### Elastic constant C11, Young's modulus and minimum optical phonon frequency of crystals of space group P-6m2

The table lists the elastic constant C11, Young's modulus and minimum optical phonon frequency of 7 crystals of space group P-6m2, all calculated with PET-OMAD-S+D3(BJ) in UPET 0.3.1.

| crystal | C11 (GPa) | Young's modulus (GPa) | min. optical phonon at Γ (cm⁻¹) |
|---|---|---|---|
| AlGa3B4P4N4 | 438 | 139.6 | 70.39 |
| NaVSeS | 154 | 129.5 | 57.30 |
| NaTaSeS | 164 | 130.6 | 42.74 |
| WMoTe2S2 | 193 | 121.4 | 37.40 |
| WMo3S8 | 247 | 128.5 | 25.46 |
| AlBAsN | 394 | 98.3 | -131.57 |
| AlB5P6 | 328 | 102.4 | -437.86 |

A higher minimum optical phonon frequency usually comes with a higher Young's modulus here, with some exceptions. Compare NaVSeS and NaTaSeS. The minimum optical phonon frequency of NaVSeS is higher (57.30 cm⁻¹ against 42.74 cm⁻¹), but its Young's modulus is lower (129.5 GPa against 130.6 GPa). The mean minimum optical phonon frequency is 40.73 cm⁻¹ for the 4 crystals that contain sulfur and -166.35 cm⁻¹ for all the others.

Look for negative entries in the phonon frequencies. Those are imaginary frequencies written with a minus sign, and they tell us the structure isn't stable as it stands. Calculations of this kind cannot show whether each of these crystals can be made, and some of them exist only on paper.